Formation energies for a set of crystals that contain germanium

Calculations with PBEsol in VASP were carried out for 11 crystals that contain germanium. The table gives the resulting formation energies. Unlike the other columns, the mean atomic mass is not obtained from the calculations but from the composition.

```
crystal        structure  formation energy (eV/atom)  mean atomic mass (u)
V3GeS8              Immm                       −0.62                    40
ZnGeN2            P2_1/c                       −0.26                    42
Cr2AlGe         P6_3/mmc                        0.15                    51
Ni8Si3Ge              Pm                       −0.56                    52
CdGeN2               R3m                        0.21                    53
Ge7SnC4               Cm                        0.53                    56
Ni2Ge              P-62m                       −0.36                    63
CaAgGe             P-62m                       −0.46                    74
Ni2Pt2Si3Ge         I4mm                       −0.50                    83
Ge4Te3S            Pm-3m                       −0.06                    88
NiPd3Pt2SiGe2         Pm                       −0.57                   105
```

The mean atomic mass and the formation energy do not appear to be related in any clear way here. The formation energy ranges from −0.62 eV/atom for V3GeS8 to 0.53 eV/atom for Ge7SnC4. A similar mean atomic mass does not imply a similar formation energy: Ni8Si3Ge (52 u) and CdGeN2 (53 u) have values of the formation energy of −0.56 eV/atom and 0.21 eV/atom. Of the crystals in the table, 3 contain silicon. Their mean formation energy is −0.54 eV/atom, while that of the other crystals is −0.11 eV/atom.